Table of effective electron mass and minimum direct gap for crystals that contain boron

The table lists the effective electron mass and minimum direct gap of 15 crystals that contain boron, calculated with GLLB-SC in GPAW 26.7.0. Prior to these calculations, the structures had been relaxed with rev-vdW-DF2. Unlike the other values, the mean atomic mass was not calculated but taken from the formula.

```
crystal   structure  mean atomic mass (u)  electron mass (mₑ)  minimum direct gap (eV)
GaB3P2N2       P3m1                 24.01                0.05                    0.327
BAs            P3m1                 42.87                0.35                    1.151
BAs           P-6m2                 42.87                0.36                    1.158
AlBN2          Amm2                 16.45                0.46                    5.454
BN             Fmm2                 12.41                0.52                    7.234
Al3B5N8        Pmm2                 15.44                0.53                    5.850
AlB2N3         Cmcm                 15.10                0.55                    4.781
GaBS2         P-6m2                 36.16                0.56                    3.554
ScB2N3         Fmm2                 18.10                0.58                    3.746
InB2N3         Fmm2                 29.74                0.66                    4.684
BN         P6_3/mmc                 12.41                0.67                    6.375
AlB3N4           Pm                 14.43                0.72                    5.946
Al2B3PN4         Cm                 17.34                0.73                    1.617
GaB2PN2          Cm                 25.06                0.75                    2.128
B6SbN5          R32                 21.39                0.90                    1.933
```

Values of the effective electron mass range from 0.05 mₑ for GaB3P2N2 to 0.90 mₑ for B6SbN5. No consistent tendency linking the effective electron mass to the mean atomic mass is observed in the table. For InB2N3 (0.66 mₑ) and BN (P6_3/mmc) (0.67 mₑ), the effective electron mass is nearly the same, whereas the mean atomic mass is 29.74 u for the former and 12.41 u for the latter.

These results do not show that every crystal listed can be made. Some of them exist only on paper.